Table of surface energy and ionisation energy for films with (11-20) faces

For each of the 9 films with (11-20) faces below, the surface energy and ionisation energy were calculated with PBE+D4, using CP2K 2026.2.

```
crystal           crystal structure    film  surface energy (J/m²)  ionisation energy (eV)
B2SbAs(11-20)                   R3m   7.0 Å                   1.50                     4.9
GaInSbN(11-20)                 P3m1   3.9 Å                   0.41                     4.9
AlGaInAs3(11-20)               P3m1   4.1 Å                   0.65                     5.3
Li4SeS(11-20)                  R-3m  10.4 Å                   0.61                     5.3
ZnCdTe2(11-20)                 P3m1   9.0 Å                   0.32                     5.4
Cd2HgSeS2(11-20)               P3m1   8.4 Å                   0.42                     5.7
BP(11-20)                  wurtzite   8.0 Å                   2.13                     5.8
KBrO3(11-20)                    R3m   5.9 Å                   0.23                     6.6
CaCdF4(11-20)                  R-3m   3.8 Å                   0.61                     7.5
```

The surface energy is highest for BP(11-20), at 2.13 J/m², and lowest for KBrO3(11-20), at 0.23 J/m². Knowing the surface energy of a crystal in this set gives little indication of its ionisation energy.